Density of states near the Fermi level, maximum zone-centre phonon frequency without LO shift, bulk modulus and Young's modulus of crystals that contain nickel

The table below gives the density of states near the Fermi level, maximum zone-centre phonon frequency without LO shift, bulk modulus and Young's modulus of 13 crystals that contain nickel. All values were obtained from PBE calculations carried out in the unnamed plane-wave code.

```json
[
  {"crystal": "NiPb3P4", "structure": "I-42m", "DOS within 0.2 eV of the Fermi level (states/eV per atom)": 0.3, "max. phonon at Γ, no LO shift (cm⁻¹)": 326, "bulk modulus (GPa)": 52.5, "Young's modulus (GPa)": 54},
  {"crystal": "Al3NiPt", "structure": "P3m1", "DOS within 0.2 eV of the Fermi level (states/eV per atom)": 0.2, "max. phonon at Γ, no LO shift (cm⁻¹)": 368, "bulk modulus (GPa)": 140.4, "Young's modulus (GPa)": 197},
  {"crystal": "Ni2SiGe", "structure": "Pmc2_1", "DOS within 0.2 eV of the Fermi level (states/eV per atom)": 0.3, "max. phonon at Γ, no LO shift (cm⁻¹)": 365, "bulk modulus (GPa)": 148.9, "Young's modulus (GPa)": 180},
  {"crystal": "La2AlGa3Ni2", "structure": "Cmmm", "DOS within 0.2 eV of the Fermi level (states/eV per atom)": 0.8, "max. phonon at Γ, no LO shift (cm⁻¹)": 324, "bulk modulus (GPa)": 82.7, "Young's modulus (GPa)": 111},
  {"crystal": "Fe5Ni4Pt", "structure": "Pmmm", "DOS within 0.2 eV of the Fermi level (states/eV per atom)": 0.6, "max. phonon at Γ, no LO shift (cm⁻¹)": 271, "bulk modulus (GPa)": 190.2, "Young's modulus (GPa)": 225},
  {"crystal": "Ni2AuSn", "structure": "P4/mmm", "DOS within 0.2 eV of the Fermi level (states/eV per atom)": 0.6, "max. phonon at Γ, no LO shift (cm⁻¹)": 201, "bulk modulus (GPa)": 146.8, "Young's modulus (GPa)": 112},
  {"crystal": "Ni2RuSi6", "structure": "Immm", "DOS within 0.2 eV of the Fermi level (states/eV per atom)": 0.2, "max. phonon at Γ, no LO shift (cm⁻¹)": 377, "bulk modulus (GPa)": 153.7, "Young's modulus (GPa)": 144},
  {"crystal": "TiNiGe2", "structure": "Pmn2_1", "DOS within 0.2 eV of the Fermi level (states/eV per atom)": 0.5, "max. phonon at Γ, no LO shift (cm⁻¹)": 302, "bulk modulus (GPa)": 108.0, "Young's modulus (GPa)": 100},
  {"crystal": "La2NiS4", "structure": "I4/mmm", "DOS within 0.2 eV of the Fermi level (states/eV per atom)": 0.7, "max. phonon at Γ, no LO shift (cm⁻¹)": 274, "bulk modulus (GPa)": 64.5, "Young's modulus (GPa)": 41},
  {"crystal": "NiIrSi2", "structure": "Pmc2_1", "DOS within 0.2 eV of the Fermi level (states/eV per atom)": 0.3, "max. phonon at Γ, no LO shift (cm⁻¹)": 420, "bulk modulus (GPa)": 186.6, "Young's modulus (GPa)": 207},
  {"crystal": "Ti4CrFe2Ni", "structure": "R3m", "DOS within 0.2 eV of the Fermi level (states/eV per atom)": 0.7, "max. phonon at Γ, no LO shift (cm⁻¹)": 280, "bulk modulus (GPa)": 176.6, "Young's modulus (GPa)": 191},
  {"crystal": "ZnNiSn8", "structure": "C222", "DOS within 0.2 eV of the Fermi level (states/eV per atom)": 0.5, "max. phonon at Γ, no LO shift (cm⁻¹)": 157, "bulk modulus (GPa)": 49.5, "Young's modulus (GPa)": 42},
  {"crystal": "Al3Ga3Ni2Pt2", "structure": "Pm", "DOS within 0.2 eV of the Fermi level (states/eV per atom)": 0.2, "max. phonon at Γ, no LO shift (cm⁻¹)": 361, "bulk modulus (GPa)": 132.9, "Young's modulus (GPa)": 165}
]
```

Crystals with a higher bulk modulus generally have a higher Young's modulus as well. This tendency is not without exceptions. Ni2RuSi6 has a higher bulk modulus than Al3NiPt (153.7 GPa against 140.4 GPa), yet its Young's modulus is lower (144 GPa against 197 GPa).

Not all of the crystals listed need be obtainable in practice. Calculations such as these do not address that question, and some of the structures exist only on paper.